Calculations with PBEsol in VASP give the mean nearest-neighbour distance, surface energy and work function for each of the 16 films that contain palladium in the table.

```
crystal	crystal structure	film	mean nearest-neighbour distance (Å)	surface energy (J/m²)	work function (eV)
Ag2Pd(100)	C2/m	12.7 Å	2.754	1.56	4.54
Ni2PdSb4(001)	C2/m	5.3 Å	2.574	0.39	4.39
Fe2PdPt(110)	Pmmm	4.3 Å	2.503	1.99	4.96
PdSn(100)	Pnma	12.2 Å	2.667	1.39	4.45
GaPd2Sb(100)	Pmn2_1	5.6 Å	2.525	1.17	4.62
LiPd(11-20)	WC type	6.9 Å	2.580	1.33	3.49
Pd2Pt(0001)	P-3m1	6.7 Å	2.744	1.79	5.37
CaPd2P2(100)	I4/mmm	4.1 Å	2.384	1.05	4.04
YNbPd(110)	I4mm	11.4 Å	2.773	1.41	3.59
Co3Pd(100)	Imm2	7.7 Å	2.383	2.46	4.49
TiPdSi2(010)	Pmc2_1	9.5 Å	2.415	1.55	4.71
Pd2Si(10-10)	P-62m	5.6 Å	2.390	1.74	4.75
PdIr(11-20)	R-3m	6.8 Å	2.608	2.59	4.92
AlPd(110)	CsCl type	10.8 Å	2.576	1.39	4.84
PdPtTe4(001)	P2_1/c	10.0 Å	2.679	0.44	4.52
BaPdAs(11-20)	P-6m2	4.3 Å	2.627	0.86	3.53
```

The mean nearest-neighbour distance does not rise or fall with the surface energy in any consistent manner here. Of the crystals in the table, YNbPd(110) has the largest mean nearest-neighbour distance (2.773 Å) and Co3Pd(100) has the smallest mean nearest-neighbour distance (2.383 Å).